Below are calculated values for 8 crystals with the cubic Laves structure. The table gives the density and mean nearest-neighbour distance, computed with PET-MAD-S 1.6 in UPET 0.3.1.

| crystal | density (g/cm³) | mean nearest-neighbour distance (Å) |
|---|---|---|
| TaBe2 | 9.66 | 2.43 |
| YIr2 | 14.60 | 2.82 |
| SrRh2 | 8.58 | 2.87 |
| CaPd2 | 7.38 | 2.88 |
| Au2As | 13.47 | 2.89 |
| SrPd2 | 8.23 | 2.94 |
| BaPd2 | 9.06 | 2.99 |
| Au2Bi | 15.42 | 3.01 |

At the top of the range in mean nearest-neighbour distance is Au2Bi, with 3.01 Å. At the bottom is TaBe2, with 2.43 Å. In this table, the density and the mean nearest-neighbour distance show no clear relation. Only one element differs along CaPd2 2.88 Å, SrPd2 2.94 Å, BaPd2 2.99 Å, each time one row further down the group. Each step raises the mean nearest-neighbour distance.